Results for crystals of space group I-4 that contain arsenic: formation energy and elastic constant C11

Below are formation energy and elastic constant C11 of 11 crystals of space group I-4 that contain arsenic, all computed with PET-OMAD-S using UPET.

| crystal | formation energy (eV/atom) | C11 (GPa) |
|---|---|---|
| NaLiAsPN4 | −0.4492 | 226.9 |
| Al5AsP4 | −0.5403 | 125.3 |
| BeCdSi2As4 | −0.1198 | 108.0 |
| Ca2TiGeAs4 | −0.5722 | 106.3 |
| GaIn2BAs4 | −0.0996 | 105.1 |
| Cd2SiGeAs4 | −0.0762 | 90.0 |
| VZn2InAs4 | −0.0198 | 81.8 |
| AlIn4SbAs4 | −0.2059 | 79.8 |
| VInCd2As4 | 0.0126 | 74.4 |
| VInHg2As4 | 0.0916 | 72.0 |
| GaIn2SbAs4 | −0.0071 | 52.9 |

Values of elastic constant C11 run from 52.9 GPa (GaIn2SbAs4) up to 226.9 GPa (NaLiAsPN4). Crystals whose elastic constant C11 is higher tend to have a lower formation energy. This does not hold for NaLiAsPN4 and Ca2TiGeAs4. Although NaLiAsPN4 has the higher elastic constant C11 (226.9 GPa against 106.3 GPa), its formation energy of −0.4492 eV/atom is higher than the −0.5722 eV/atom of Ca2TiGeAs4.